## Crystals that contain nickel: mean nearest-neighbour distance, density and density of states near the Fermi level

The table collects r2SCAN+SOC results from the unnamed code for the mean nearest-neighbour distance, density and density of states near the Fermi level of 18 crystals that contain nickel. The mean atomic mass is fixed by the formula and needs no calculation.

| crystal | mean atomic mass (u) | mean nearest-neighbour distance (Å) | density (g/cm³) | DOS within 0.2 eV of the Fermi level (states/eV per atom) |
|---|---|---|---|---|
| NiPdSi2 (Pmc2_1) | 55.3 | 2.3265 | 6.9 | 0.237 |
| AlNi (P2_13) | 42.8 | 2.3888 | 5.9 | 0.270 |
| CoNiSi2 (Pmc2_1) | 43.4 | 2.2574 | 6.2 | 0.298 |
| NiGe (Pnma) | 65.7 | 2.3244 | 8.2 | 0.306 |
| NiTeSe (P3m1) | 88.4 | 2.4719 | 7.1 | 0.458 |
| HfTi2NiSi4 (Pm) | 55.7 | 2.4121 | 6.1 | 0.537 |
| In2Ni3Sn (P6/mmm) | 87.4 | 2.6095 | 8.6 | 0.538 |
| Ni3Si (P6_3/mmc) | 51.0 | 2.4280 | 8.1 | 0.578 |
| SrNi2Ge2 (I4/mmm) | 70.1 | 2.5388 | 6.5 | 0.588 |
| NiSe2 (Pnnm) | 72.2 | 2.4373 | 6.7 | 0.594 |
| In2Ni3Sb (P6/mmm) | 87.9 | 2.6141 | 8.6 | 0.655 |
| NiBi (NiAs type) | 133.8 | 2.6699 | 11.5 | 0.664 |
| Ni3Sb (P6_3/mmc) | 74.5 | 2.5659 | 9.8 | 0.747 |
| In2Ni3Ag (P6/mmm) | 85.6 | 2.5996 | 8.5 | 0.761 |
| Hf2Ni (I4/mcm) | 138.6 | 2.6806 | 13.0 | 0.857 |
| Ti2NiMo (P4/mmm) | 62.6 | 2.6618 | 7.1 | 0.888 |
| Zr2Ni (I4/mcm) | 80.4 | 2.7077 | 7.3 | 0.942 |
| BaNiIr2 (R3m) | 145.1 | 2.6185 | 10.7 | 0.986 |

A larger mean nearest-neighbour distance largely goes together with a higher density of states near the Fermi level, though not for every pair of crystals. In2Ni3Sn departs from this trend: its mean nearest-neighbour distance is larger than that of NiSe2 (2.6095 Å against 2.4373 Å), yet its density of states near the Fermi level is lower (0.538 states/eV per atom against 0.594 states/eV per atom).

Crystals that contain silicon, 4 in number, reach a mean density of states near the Fermi level of 0.412 states/eV per atom, while the others reach 0.661 states/eV per atom. In2Ni3Sn and BaNiIr2 have nearly the same mean nearest-neighbour distance (2.6095 Å and 2.6185 Å), but their density of states near the Fermi level differs clearly (0.538 states/eV per atom against 0.986 states/eV per atom). With 0.986 states/eV per atom, BaNiIr2 tops the table in density of states near the Fermi level, and NiPdSi2 comes last with 0.237 states/eV per atom.